# Computed distance to the site's neighbours and density of states near the Fermi level for point defects in crystals that contain tellurium

For 17 point defects in crystals that contain tellurium I have computed the distance to the site's neighbours and density of states near the Fermi level with PBE+D3(BJ), using VASP. The results are collected in the table below.

```
crystal      crystal structure                                             defect  mean distance to neighbours (Å)  DOS within 0.4 eV of the Fermi level (states/eV per atom)
Ga3InTe4                  P3m1                                            6.25% P                            2.379                                                       0.09
Sn2TeS3                   P3m1                         As-doped, cell of 24 atoms                            2.700                                                       0.24
HfSnTeSe3                 P3m1                                           16.7% Cl                            2.875                                                       0.28
ZrHf2Te2Se4               C2/m                                           8.33% Sb                            2.883                                                       0.28
PtTeSe                    P3m1                                              25% P                            2.454                                                       0.29
Pt4Te3Se3S2               P3m1                          P-doped, cell of 36 atoms                            2.374                                                       0.30
HfPtTeSe3                 P3m1                         Ti-doped, cell of 24 atoms                            2.619                                                       0.30
Sn2TeSeS2                 P3m1  25% Bi, −0.75% biaxial strain in the (0001) plane                            3.001                                                       0.31
Ga2Hg2TeSe3               P3m1                                             25% Cd                            2.563                                                       0.44
PtTe                      R-3m                                           7.14% Sb                            2.611                                                       0.45
Hf2TeSe3                  P3m1                         Cl-doped, cell of 24 atoms                            2.713                                                       0.48
SnTeS                     P3m1                         Cl-doped, cell of 24 atoms                            2.826                                                       0.48
TaMoTe2S2                P-6m2                          I-doped, cell of 24 atoms                            2.782                                                       0.49
TiSnTe2S2                 P3m1                         Cl-doped, cell of 24 atoms                            2.810                                                       0.52
AuSbTe2                    R3m                         Ag-doped, cell of 28 atoms                            2.865                                                       0.58
ZrSnTe4                  P-3m1                                             25% Bi                            3.090                                                       0.60
TiMoTe2S2                P-6m2                          P-doped, cell of 24 atoms                            2.380                                                       0.64
```

The largest distance to the site's neighbours in the table belongs to ZrSnTe4 with 25% Bi and the smallest to P-doped Pt4Te3Se3S2. Between density of states near the Fermi level and distance to the site's neighbours the table shows no evident connection. The 6 crystals that contain tin have a mean distance to the site's neighbours of 2.884 Å, the others one of 2.602 Å.